Computed density and band gap, crystals of space group R3m

This page collects density and band gap for 16 crystals of space group R3m. All values come from optB86b-vdW calculations in VASP.

| crystal | density (g/cm³) | band gap (eV) |
|---|---|---|
| ZnPtSeO | 9.64 | 0.00 |
| WS2 | 7.63 | 1.03 |
| SiPb3 | 7.48 | 0.00 |
| NiSe | 7.21 | 0.00 |
| MoTeS | 6.73 | 0.46 |
| GaInN2 | 6.47 | 0.15 |
| Mg2Hg3SeS4 | 5.58 | 0.33 |
| GaBSbAs | 5.55 | 0.67 |
| GaInSb2 | 5.48 | 0.00 |
| In2AsP | 5.08 | 0.00 |
| InAlSb2 | 4.92 | 0.26 |
| GaInP2 | 4.41 | 0.56 |
| CdGeP2 | 4.35 | 0.00 |
| MgSO | 2.75 | 0.00 |
| K4CdAsP | 2.43 | 0.73 |
| BN | 2.34 | 4.06 |

Sorting by band gap does not bring the density values into any clear order.